For 14 point defects in crystals that contain selenium, the defect formation energy and maximum shift of a host atom were calculated with PET-OMat-S+D3(BJ) using UPET, and the results are collected below.

```
crystal    crystal structure                                              defect  defect formation energy (eV)  max. shift of a host atom (Å)
GaSe                       –          Ga-on-Se antisite, sheet, cell of 36 atoms                          1.96                          0.253
Sb2Se3                  Pnma          Se vacancy (2-fold site), cell of 39 atoms                          1.22                          0.180
W2Mo2SeS7               P3m1  W vacancy (next to 3 S and 3 Se), cell of 35 atoms                          4.97                          0.147
BiSbTe2Se                R3m          Se vacancy (6-fold site), cell of 29 atoms                          2.23                          0.218
W2Se3S                  C2/m                         S vacancy, cell of 23 atoms                          3.87                          0.078
In4TeSe2S                R3m                 Se-on-Te antisite, cell of 32 atoms                         −0.56                          0.045
Bi2TeSe2                R-3m                   Li interstitial, cell of 36 atoms                         −1.45                          0.334
InSe                   P-6m2          Se vacancy (site 2 of 2), cell of 31 atoms                          2.38                          0.307
W3MoSe4S4               Pmm2    Se-on-S antisite (site 1 of 2), cell of 24 atoms                          0.55                          0.027
Sn2Se3S                   Pm                  Sn-on-S antisite, cell of 24 atoms                          1.21                          0.574
Zn2TeSe                P-4m2                 Zn-on-Te antisite, cell of 32 atoms                          2.75                          0.759
GaInSe2                P-6m2                 In-on-Ga antisite, cell of 32 atoms                          0.13                          0.165
MoSeS                  P-3m1                   Mo interstitial, cell of 25 atoms                          0.79                          0.058
ZrHfSe3S                P3m1   Zr-on-Se antisite (site 2 of 3), cell of 24 atoms                          2.75                          0.120
```

The largest maximum shift of a host atom belongs to the Zn-on-Te antisite in Zn2TeSe, and the smallest to the Se-on-S antisite in W3MoSe4S4. Sorting the crystals by defect formation energy does not bring any clear order into the maximum shift of a host atom.